For 6 crystals of space group P3m1, the elastic constant C11, isotopically pure lattice thermal conductivity at 300 K and density below were calculated with r2SCAN using the unnamed code.

```
crystal,C11 (GPa),"lattice thermal conductivity at 300 K, single isotopes (W/(m K))",density (g/cm³)
Si5Ge,190.3,82,2.87
Al3GaIn2As6,121.8,21,4.66
Cd2HgS3,87.7,2,5.64
Ga2InSbAs2,108.6,11,5.44
Si7Ge5,182.9,65,3.66
Ga2InAs2P,128.2,19,5.07
```

As a rule, the elastic constant C11 is lower where the density is higher. Ga2InAs2P is an exception: its density is higher than that of Al3GaIn2As6 (5.07 g/cm³ against 4.66 g/cm³), yet its elastic constant C11 is higher (128.2 GPa against 121.8 GPa). Crystals that contain indium (3 in the table) average 119.5 GPa in elastic constant C11, the remaining ones 153.6 GPa.

Not all of these crystals need be makeable. Calculations of this kind do not decide that, and some exist only on paper.